The following table gives calculated formation energy, volume per atom and minimum direct gap for 12 crystals of space group Pmm2 that contain tin. The calculations used PBEsol as implemented in GPAW. The mean atomic mass is not a calculated result but follows directly from the chemical formula.

```
crystal      formation energy (eV/atom)  volume per atom (Å³)  mean atomic mass (u)  minimum direct gap (eV)
BaSrTiSnO6                       -2.751                  13.0                 48.75                      3.1
Ba2TiSnO6                        -2.742                  13.4                 53.72                      2.6
TiSnPb2O6                        -1.906                  13.1                 67.70                      2.1
ZrTiSnPbO6                       -2.436                  13.5                 56.10                      2.1
ZrHfSn2O6                        -2.496                  14.1                 60.31                      1.9
ZrTiSn2O6                        -2.412                  13.5                 47.25                      1.5
Ba3MgSn4O12                      -2.172                  13.8                 55.16                      1.4
Ba3SrSn4O12                      -2.300                  13.8                 58.32                      1.3
Si3SnC4                           0.063                  11.6                 31.38                      1.2
ZnCdSnO3                         -1.100                  17.0                 57.42                      0.7
Si3Ge4Sn                          0.048                  23.0                 61.69                      0.3
Si5Ge6Sn                          0.048                  22.5                 57.91                      0.2
```

Where the minimum direct gap is larger, the volume per atom is usually smaller. ZrTiSnPbO6 has a larger minimum direct gap than Si3SnC4 (2.1 eV against 1.2 eV), yet its volume per atom is larger, at 13.5 Å³ against 11.6 Å³.